The mean nearest-neighbour distance and surface energy shown here for 8 films with (110) faces were not measured but calculated, with SevenNet-0 as implemented in SevenNet.

| crystal | crystal structure | film | mean nearest-neighbour distance (Å) | surface energy (J/m²) |
|---|---|---|---|---|
| MnPd(110) | CsCl type | 13.0 Å | 2.67 | 1.079 |
| Al2CoNi(110) | P4/mmm | 6.1 Å | 2.43 | 1.541 |
| FeCo4(110) | I4/mmm | 5.3 Å | 2.45 | 2.370 |
| HfN(110) | rock salt | 8.0 Å | 2.17 | 2.144 |
| FeCoNi(110) | I4mm | 5.2 Å | 2.45 | 1.953 |
| AuSn4(110) | Ccce | 5.7 Å | 2.81 | 0.190 |
| YMg(110) | CsCl type | 8.1 Å | 3.25 | 0.614 |
| AlNi(110) | CsCl type | 18.2 Å | 2.47 | 1.066 |

The highest surface energy in the table was found for FeCo4(110) (2.370 J/m²), the lowest for AuSn4(110) (0.190 J/m²). A tendency was apparent for the mean nearest-neighbour distance to be smaller in crystals whose surface energy was higher.

A comparison of FeCo4(110) and Al2CoNi(110) gave a contrary result: FeCo4(110) had a higher surface energy (2.370 J/m², against 1.541 J/m² for Al2CoNi(110)), but its mean nearest-neighbour distance was larger (2.45 Å, against 2.43 Å). A mean surface energy of 1.955 J/m² was found for the 3 crystals that contain cobalt, and one of 1.019 J/m² for the rest.